PBE+D3(BJ) calculations in the unnamed code give the density and lattice parameter a shown below for 8 crystals of the CsCl type. The column of mean atomic mass needs no calculation, since the formula fixes it.

| crystal | mean atomic mass (u) | density (g/cm³) | a (Å) |
|---|---|---|---|
| AlNi | 43 | 6.1 | 2.8564 |
| NaH | 12 | 1.7 | 2.8863 |
| TiCo | 53 | 7.0 | 2.9423 |
| TiNi | 53 | 6.8 | 2.9691 |
| YCu | 76 | 6.3 | 3.4249 |
| NaCl | 29 | 2.4 | 3.4347 |
| TlCl | 120 | 6.6 | 3.9176 |
| PbTe | 167 | 9.1 | 3.9341 |

Crystals whose density is higher tend to have a higher mean atomic mass as well. Compared with TlCl, TiCo has a higher density (7.0 g/cm³, 6.6 g/cm³) and still a lower mean atomic mass (53 u, 120 u). TlCl has the heavier atoms, yet it is less dense than TiCo. This is because each atom takes up more room (30.1 Å³ against 12.7 Å³). The density spans from 1.7 g/cm³ for NaH to 9.1 g/cm³ for PbTe.